### Densities across crystals that contain zinc

I ran RPBE calculations in GPAW 26.7.0 for 11 crystals that contain zinc, and the table collects the resulting densities. The mean atomic mass is listed for reference. It is fixed by the formula rather than computed.

| crystal | mean atomic mass (u) | density (g/cm³) |
|---|---|---|
| ZnCdO2 (Pmc2_1) | 52.4 | 5.8 |
| ZnCd2Te3 (I-4m2) | 112.2 | 5.3 |
| ZnCd2Se3 (I-4m2) | 87.9 | 5.1 |
| ZnCuH3 (cubic perovskite) | 26.4 | 4.8 |
| Zn4Se3S (P-43m) | 66.3 | 4.7 |
| Zn2SeS (P-4m2) | 60.4 | 4.4 |
| ZnCdC2O6 (R-3) | 29.8 | 4.4 |
| MgZnTe2 (P-4m2) | 86.2 | 4.3 |
| Zn4SeS3 (P-43m) | 54.6 | 4.2 |
| ZnCO3 (R-3c) | 25.1 | 4.1 |
| Mg3ZnTe4 (P-43m) | 81.1 | 3.9 |

Looking at the density, the range runs from 3.9 g/cm³ for Mg3ZnTe4 up to 5.8 g/cm³ for ZnCdO2. For these crystals, knowing the density does not help much in guessing the mean atomic mass. Averaged over the 4 entries that contain cadmium, the density is 5.2 g/cm³, compared with 4.3 g/cm³ for the remaining ones.